# Table of point defects in crystals that contain indium with their maximum gap near the Fermi level and change in volume per atom

This covers 19 point defects in crystals that contain indium. The maximum gap near the Fermi level and change in volume per atom in the table were all obtained from PBE calculations in the unnamed plane-wave code.

```
crystal,crystal structure,defect,max. gap near the Fermi level (eV),change in volume (%)
InP,wurtzite,"Ge-doped, cell of 36 atoms",0.23,-0.4
Ga5In2As2P5,R3m,16.7% Se,0.24,1.1
Al2In3N5,R3m,"Ti-doped, cell of 40 atoms",0.31,-0.9
Cs6InAs3,P2_1/m,"Hg-doped, cell of 40 atoms",0.34,0.0
Sc7InN8,C2/m,"Hf-doped, cell of 48 atoms",0.40,0.1
Al2Ga3In3N8,Cm,"Ge-doped, cell of 32 atoms",0.56,1.2
InHO2,Pmn2_1,"P-doped, cell of 32 atoms",0.60,7.3
AlGa2In3P6,Cm,"N-doped, cell of 36 atoms",0.68,-2.8
LaInCu2O4,C2/m,"25% N, +2% biaxial strain in the (001) plane",0.77,0.2
YSc4InN6,C2,"S-doped, cell of 36 atoms",0.82,2.9
AlGaIn2O6,R3,"Hg-doped, cell of 40 atoms",0.87,3.6
YScInN3,P3m1,"Zr-doped, cell of 24 atoms",1.02,-1.6
Sc4AlInN6,C2/m,16.7% O,1.11,0.7
Sc2InN3,Immm,10% Zr,1.11,0.5
AlInP2,P-4m2,"Sn-doped, cell of 32 atoms",1.22,0.4
AlGaInN3,Cm,"Ge-doped, cell of 36 atoms",1.25,-1.0
ScAlIn2N4,P-42m,"Si-doped, cell of 32 atoms",1.27,-0.3
AlInO3,P6_3/mmc,"Ge-doped, cell of 30 atoms",1.56,2.3
ScGaIn2O6,R3,"Ge-doped, cell of 40 atoms",2.01,0.8
```

At the top end for change in volume per atom is P-doped InHO2 with 7.3 %. At the bottom is N-doped AlGa2In3P6 with -2.8 %. The maximum gap near the Fermi level and the change in volume per atom don't appear to be related in any obvious way here. For the 5 crystals that contain oxygen, the mean change in volume per atom is 2.8 %. For all the others it is 0.0 %.